Listed: elastic constant C44, shear modulus and longitudinal speed of sound of 14 crystals that contain oxygen, computed with PET-OMAD-S+D3(BJ) in UPET.

```
crystal    structure  C44 (GPa)  shear modulus (GPa)  longitudinal speed of sound (km/s)
Li2BiSbO6         R3      14.09                 31.3                               4.340
GaWBiO6         P312      68.14                 61.2                               5.182
GaBiTeO6        P312      71.34                 62.3                               5.600
ZnO         wurtzite      31.63                 36.2                               5.814
GaBiSeO6        P312      76.71                 69.0                               5.888
LaOF            R-3m      73.31                 84.9                               6.222
GaBiSO6         P312      81.60                 72.8                               6.234
NaTaO3        P4/mbm      84.50                112.5                               6.453
GeSn3O8          R-3      97.67                112.8                               7.053
ZrO2        P4_2/nmc      52.04                 91.5                               7.071
AlInO3           R3m     107.00                 87.8                               7.344
GeO2        P4_2/mnm     151.27                122.1                               7.996
GeO2          rutile     150.74                127.4                               8.067
Si3GeO8          R-3     236.90                208.5                              10.640
```

Si3GeO8 has the highest shear modulus in the table, at 208.5 GPa. Li2BiSbO6 has the lowest, at 31.3 GPa. Where the shear modulus is higher, the longitudinal speed of sound is usually higher as well. Compare NaTaO3 (shear modulus 112.5 GPa, longitudinal speed of sound 6.453 km/s) with AlInO3 (shear modulus 87.8 GPa, longitudinal speed of sound 7.344 km/s). NaTaO3 has the higher shear modulus, yet the lower longitudinal speed of sound.